Computed Fermi velocity and density of crystals of two elements

Listed below are 10 crystals of two elements together with their Fermi velocity and density. The values come from PBE+D3(BJ) calculations performed in CP2K 2026.2.

```
crystal	structure	mean Fermi velocity (×10⁵ m/s)	density (g/cm³)
CuSn	NiAs type	11.33	7.967
CuTe	rock salt	9.57	7.826
LiMg	CsCl type	10.45	1.355
SnP	WC type	10.61	5.710
LiAg2	P6/mmm	11.41	7.249
LiCd	Fd-3m	10.53	5.556
CaSi	rock salt	3.11	2.110
CdAu	CsCl type	14.96	13.856
LaMg	CsCl type	3.67	4.426
CaAg	Cmcm	5.44	4.722
```

Among the crystals listed, CdAu has the highest Fermi velocity, at 14.96 ×10⁵ m/s, while CaSi has the lowest, at 3.11 ×10⁵ m/s. Taken as a whole, the entries with a higher density also show a higher Fermi velocity in most cases. The trend does not hold for CuTe and SnP. Although the density of CuTe is higher (7.826 g/cm³ compared with 5.710 g/cm³), its Fermi velocity of 9.57 ×10⁵ m/s is lower than the 10.61 ×10⁵ m/s of SnP.